Films that contain silicon compared by mean nearest-neighbour distance, work function and surface energy

This table covers 8 films that contain silicon. For each, it gives the mean nearest-neighbour distance, work function and surface energy, calculated with r2SCAN in the unnamed code.

```json
[
  {"crystal": "YIr2Si2(100)", "crystal structure": "I4/mmm", "film": "8.0 Å", "mean nearest-neighbour distance (Å)": 2.491, "work function (eV)": 4.438, "surface energy (J/m²)": 2.251},
  {"crystal": "NiRuSi2(100)", "crystal structure": "Pmn2_1", "film": "6.0 Å", "mean nearest-neighbour distance (Å)": 2.283, "work function (eV)": 4.736, "surface energy (J/m²)": 2.149},
  {"crystal": "Ni2SiGe(100)", "crystal structure": "P2_1", "film": "13.6 Å", "mean nearest-neighbour distance (Å)": 2.334, "work function (eV)": 4.670, "surface energy (J/m²)": 0.558},
  {"crystal": "TiSiGe(110)", "crystal structure": "Fdd2", "film": "10.6 Å", "mean nearest-neighbour distance (Å)": 2.555, "work function (eV)": 4.295, "surface energy (J/m²)": 1.670},
  {"crystal": "LaAlSi2(11-20)", "crystal structure": "P-3m1", "film": "8.3 Å", "mean nearest-neighbour distance (Å)": 2.595, "work function (eV)": 3.470, "surface energy (J/m²)": 0.968},
  {"crystal": "NbSiAs(100)", "crystal structure": "P4/nmm", "film": "5.2 Å", "mean nearest-neighbour distance (Å)": 2.577, "work function (eV)": 4.591, "surface energy (J/m²)": 2.065},
  {"crystal": "SrSi2(001)", "crystal structure": "P4_132", "film": "6.6 Å", "mean nearest-neighbour distance (Å)": 2.625, "work function (eV)": 3.403, "surface energy (J/m²)": 0.920},
  {"crystal": "ZrSi(100)", "crystal structure": "Pnma", "film": "10.4 Å", "mean nearest-neighbour distance (Å)": 2.572, "work function (eV)": 2.579, "surface energy (J/m²)": 2.453}
]
```

NiRuSi2(100) has the largest work function, 4.736 eV. ZrSi(100) has the smallest work function, 2.579 eV. A trend links the two properties. When the work function is larger, the mean nearest-neighbour distance is usually smaller. An exception is LaAlSi2(11-20). Its work function of 3.470 eV is larger than the 2.579 eV of ZrSi(100). Its mean nearest-neighbour distance of 2.595 Å is larger than the 2.572 Å of ZrSi(100).